The table below collects the density of states near the Fermi level, net spin moment per atom and work function of 8 films that contain silicon, all of which were calculated at the r2SCAN level with VASP. The structures had been optimised beforehand with PBEsol, a different method from that of the present calculations.

| crystal | crystal structure | film | DOS within 0.2 eV of the Fermi level (states/eV per atom) | net moment per atom (μB) | work function (eV) |
|---|---|---|---|---|---|
| NdAu2Si2(100) | I4/mmm | 4.3 Å | 0.797 | 0.68 | 4.177 |
| TiVSi4(110) | F222 | 6.0 Å | 0.464 | 0.23 | 4.328 |
| Mn2RuSi(110) | F-43m | 4.0 Å | 0.510 | 2.00 | 4.362 |
| LaMn2Si2(101) | I4/mmm | 7.4 Å | 0.538 | 1.08 | 4.359 |
| MnSi(001) | P2_13 | 4.5 Å | 0.437 | 1.28 | 4.389 |
| CdCoIrSi(110) | P4mm | 4.0 Å | 0.530 | 0.44 | 4.633 |
| Ti4Co5Si6(110) | – | 9 Å, Ti at the surface | 0.434 | 0.03 | 4.634 |
| FeCo2Si(110) | Heusler | 7.8 Å | 0.440 | 1.37 | 4.871 |

Knowing the net spin moment per atom of a crystal in this set says little about its density of states near the Fermi level, since the two vary without any evident pattern. The 3 crystals that contain manganese have a mean net spin moment per atom of 1.45 μB, compared with 0.55 μB for the remainder.